Computed maximum atomic spin moment and formation energy of selected crystals of four elements

Listed are 12 crystals of four elements together with their maximum atomic spin moment and formation energy. The values were calculated in VASP 6.6.1 with PBEsol. The mean atomic mass in the table is not a result of the calculations but follows directly from the chemical formula.

| crystal | structure | max. spin moment of an atom (μB) | formation energy (eV/atom) | mean atomic mass (u) |
|---|---|---|---|---|
| MnNiC2O6 | R-3 | 4.41 | −1.3297 | 23.36 |
| MgVCrO4 | Imma | 2.64 | −2.3845 | 27.32 |
| TiNbV2O8 | Pm | 1.27 | −2.6265 | 30.89 |
| GdAlGa2O6 | Cm | 6.78 | −2.5657 | 41.97 |
| Sr2FeTeO6 | Fm-3m | 3.64 | −2.0139 | 45.47 |
| CrFeCoGe | F-43m | 1.69 | −0.1215 | 59.85 |
| MnCo4Ni2Pt | I4/mmm | 3.01 | 0.0062 | 75.39 |
| Cr4InAuSe8 | F-43m | 2.93 | −0.4354 | 82.25 |
| Mn2PtRuAs2 | Pmn2_1 | 3.28 | −0.1612 | 92.64 |
| CrHgPb2S4 | P4/mmm | 3.17 | −0.2662 | 99.40 |
| Cs2VPbBr6 | Fm-3m | 2.56 | −1.3629 | 100.34 |
| Mn2NiAuSb2 | R3m | 3.98 | −0.0304 | 101.51 |

- The maximum atomic spin moment ranges from 1.27 μB for TiNbV2O8 to 6.78 μB for GdAlGa2O6.
- The maximum atomic spin moment does not appear to follow the formation energy in any systematic way for the crystals listed here.
- The 3 crystals that contain vanadium have a mean maximum atomic spin moment of 2.16 μB, against 3.65 μB for the remaining entries.